Computed change in volume per atom and density of states near the Fermi level for point defects in crystals that contain ruthenium

For each of 15 point defects in crystals that contain ruthenium, the table gives the change in volume per atom and density of states near the Fermi level, computed with PBE using the VASP code.

| crystal | crystal structure | defect | change in volume (%) | DOS within 0.4 eV of the Fermi level (states/eV per atom) |
|---|---|---|---|---|
| AgIrRu2 | Pmmm | 6.25% Pd | 0.21 | 1.189 |
| Pt2Ru3 | I4/mmm | 10% Pd, −0.8% biaxial strain in the (001) plane | -0.13 | 1.114 |
| ScRu2 | P6_3/mmc | 25% Hf | -0.13 | 1.060 |
| IrRu | R-3m | Co-doped, cell of 32 atoms | -0.79 | 1.017 |
| IrRu4 | P-3m1 | 12.5% Mn | -1.88 | 0.931 |
| LaRuSi | P4/nmm | As-doped, cell of 24 atoms | 0.09 | 0.679 |
| Ti2RuRe | Heusler | Cr-doped, cell of 32 atoms | -0.03 | 0.605 |
| RuBiO3 | R3c | 8.33% P | 7.09 | 0.594 |
| ScRu3C | Pm-3m | 25% Hf | 0.00 | 0.565 |
| HfIrRu2O8 | P2/m | 12.5% N | 0.16 | 0.548 |
| ZrRuP | P-62m | 11.1% As | 0.93 | 0.536 |
| Al4CoRu | R-3m | 6.25% Ge | -0.22 | 0.532 |
| Al6Cu2Ru | P-3m1 | Fe-doped, cell of 36 atoms | -0.70 | 0.424 |
| TiRu | CsCl type | 12.5% Zn | -0.82 | 0.375 |
| Al8Cu6IrRu | Cmmm | 16.7% Ni | -1.51 | 0.222 |

For density of states near the Fermi level, AgIrRu2 with 6.25% Pd sits at the upper end of the table with 1.189 states/eV per atom and Al8Cu6IrRu with 16.7% Ni at the lower end with 0.222 states/eV per atom. As far as this table goes, the change in volume per atom and the density of states near the Fermi level seem to be unrelated. The 3 crystals that contain aluminium have a mean density of states near the Fermi level of 0.393 states/eV per atom, against 0.768 states/eV per atom for the rest.